Calculations with WC in Quantum ESPRESSO 7.5 provided the maximum zone-centre phonon frequency without LO shift and volume per atom of 13 crystals that contain indium, which are summarized in the table below. Unlike the other columns, the mean atomic mass is taken from the formula and not from the calculations.

```
crystal   structure  max. phonon at Γ, no LO shift (cm⁻¹)  volume per atom (Å³)  mean atomic mass (u)
InSb       wurtzite                                 175.1                  34.5                118.29
InPd      CsCl type                                 146.7                  17.3                110.62
AlInBiAs        R3m                                 341.2                  29.9                106.43
ZnIn2      fluorite                                 137.2                  23.0                 98.34
InAlSb2       P-4m2                                 308.1                  31.7                 96.33
InAs       wurtzite                                 211.3                  28.3                 94.87
KGaIn2        F-43m                                 168.7                  25.5                 84.62
AlInAs2       P-4m2                                 346.4                  25.2                 72.91
InN        wurtzite                                 559.5                  15.5                 64.41
InN       rock salt                                 275.8                  12.6                 64.41
GaInN2         P3m1                                 644.4                  13.4                 53.14
ScInN2       P4/mmm                                 508.1                  12.0                 46.95
Sc3InN4       Pm-3m                                 529.5                  11.6                 38.21
```

The maximum zone-centre phonon frequency without LO shift ranges from 137.2 cm⁻¹ for ZnIn2 to 644.4 cm⁻¹ for GaInN2. There is a general tendency for the mean atomic mass to be lower in crystals whose maximum zone-centre phonon frequency without LO shift is higher. An exception is found in AlInBiAs and KGaIn2. The maximum zone-centre phonon frequency without LO shift is 341.2 cm⁻¹ for AlInBiAs and 168.7 cm⁻¹ for KGaIn2, so AlInBiAs has the higher maximum zone-centre phonon frequency without LO shift, while its mean atomic mass, 106.43 u, is higher than that of KGaIn2, 84.62 u. A further exception appears for InSb and ZnIn2. Here InSb has a higher maximum zone-centre phonon frequency without LO shift, 175.1 cm⁻¹ compared with 137.2 cm⁻¹, but a mean atomic mass that is higher, 118.29 u compared with 98.34 u. AlInBiAs and AlInAs2 have nearly the same maximum zone-centre phonon frequency without LO shift (341.2 cm⁻¹ and 346.4 cm⁻¹), but their mean atomic mass differs clearly: 106.43 u against 72.91 u. The mean maximum zone-centre phonon frequency without LO shift is 229.3 cm⁻¹ for the crystals outside the group of 5 that contain nitrogen, and 503.5 cm⁻¹ within that group.